For 9 crystals that contain mercury, we calculated the minimum direct gaps with MS2, using GPAW 26.7.0, and the results are collected in the table below. The calculations start from structures that had already been relaxed with PBEsol. No calculation is needed for the mean atomic mass, which follows from the formula of each crystal.

| crystal | structure | minimum direct gap (eV) | mean atomic mass (u) |
|---|---|---|---|
| Li2HgGeO4 | C222_1 | 1.758 | 43.89 |
| CaHgAsI | Pmm2 | 1.598 | 110.62 |
| Ga2HgSe4 | I-4 | 1.363 | 93.70 |
| Zn5HgS6 | P3m1 | 1.333 | 59.99 |
| CaZnHgTe3 | P3m1 | 0.699 | 114.81 |
| HgTe | P3_221 | 0.628 | 164.09 |
| MgZnHg2Te4 | Pmm2 | 0.573 | 125.16 |
| MgZnHg2Se4 | Pmm2 | 0.498 | 100.84 |
| ZnCdHgTe3 | P3m1 | 0.430 | 126.86 |

The mean atomic mass and the minimum direct gap largely run against each other, so a higher mean atomic mass mostly comes with a smaller minimum direct gap. The trend does not hold for CaHgAsI and Zn5HgS6. Although the mean atomic mass of CaHgAsI, 110.62 u, is higher than that of Zn5HgS6, 59.99 u, its minimum direct gap is larger, at 1.598 eV against 1.333 eV.